## Overview of substitution energy and density of states near the Fermi level in point defects in crystals that contain germanium

For this table we calculated the substitution energy and density of states near the Fermi level of 14 point defects in crystals that contain germanium, using PBEsol as implemented in the unnamed plane-wave code.

```
crystal     crystal structure                      defect  substitution energy (eV)  DOS within 0.4 eV of the Fermi level (states/eV per atom)
Si3Ge2C                    Cm   P-doped, cell of 36 atoms                    -1.357                                                       0.15
HfWGeC                    R3m   O-doped, cell of 28 atoms                    -1.008                                                       0.50
W2MoSi5Ge                  Cm  Al-doped, cell of 36 atoms                    -0.500                                                       0.16
Ti6Ni16Ge7              Fm-3m  Hf-doped, cell of 29 atoms                    -0.425                                                       0.69
Ge2Sn3                   R-3m  Bi-doped, cell of 30 atoms                     0.151                                                       0.22
Pt2Ge                   P-62m  Au-doped, cell of 27 atoms                     0.372                                                       0.18
CaNiGe                 P4/nmm  Ga-doped, cell of 24 atoms                     0.406                                                       0.74
VW3Si6Ge2                C2/m  Ga-doped, cell of 36 atoms                     0.657                                                       0.28
ThGeTe                 I4/mmm   P-doped, cell of 30 atoms                     0.696                                                       0.29
Cu2GeS3                  Imm2  Br-doped, cell of 30 atoms                     0.882                                                       0.17
Si7Ge                      R3   C-doped, cell of 32 atoms                     0.918                                                       0.16
Hf2SiGeTe2              P-4m2   V-doped, cell of 24 atoms                     1.776                                                       0.29
Ti5Ge3N              P6_3/mcm   C-doped, cell of 36 atoms                     1.966                                                       0.58
Si4GeC3                  Amm2  Sn-doped, cell of 32 atoms                     2.082                                                       0.12
```

The highest substitution energy in this set belongs to Sn-doped Si4GeC3 (2.082 eV). The lowest belongs to P-doped Si3Ge2C (-1.357 eV). Knowing the substitution energy of a crystal here tells you little about its density of states near the Fermi level.

The defects are neutral, and their energies are for atoms exchanged with the pure elements.